### Minimum direct gap and effective electron mass, crystals of space group P4/mmm that contain oxygen

Listed below are 10 crystals of space group P4/mmm that contain oxygen. Their minimum direct gap and effective electron mass were calculated in VASP 6.6.1 with SCAN. Geometries come from a relaxation with PBE.

```json
[
  {"crystal": "BaTiAl2O6", "minimum direct gap (eV)": 1.0, "electron mass (mₑ)": 1.073},
  {"crystal": "BaHf2SnO6", "minimum direct gap (eV)": 3.5, "electron mass (mₑ)": 0.848},
  {"crystal": "BaHf2PbO6", "minimum direct gap (eV)": 3.7, "electron mass (mₑ)": 0.840},
  {"crystal": "CsTi2BiO6", "minimum direct gap (eV)": 2.3, "electron mass (mₑ)": 0.835},
  {"crystal": "TiSnPb2O6", "minimum direct gap (eV)": 2.2, "electron mass (mₑ)": 0.798},
  {"crystal": "BaZrAl2O6", "minimum direct gap (eV)": 2.5, "electron mass (mₑ)": 0.668},
  {"crystal": "LaHf2AgO6", "minimum direct gap (eV)": 2.2, "electron mass (mₑ)": 0.469},
  {"crystal": "Ca2ZrSnO6", "minimum direct gap (eV)": 3.6, "electron mass (mₑ)": 0.330},
  {"crystal": "Mg2ZrSnO6", "minimum direct gap (eV)": 1.6, "electron mass (mₑ)": 0.288},
  {"crystal": "BaCaSn2O6", "minimum direct gap (eV)": 1.5, "electron mass (mₑ)": 0.193}
]
```

BaHf2PbO6 has the largest minimum direct gap (3.7 eV), and BaTiAl2O6 has the smallest minimum direct gap (1.0 eV). Effective electron mass shows no clear dependence on minimum direct gap among these crystals.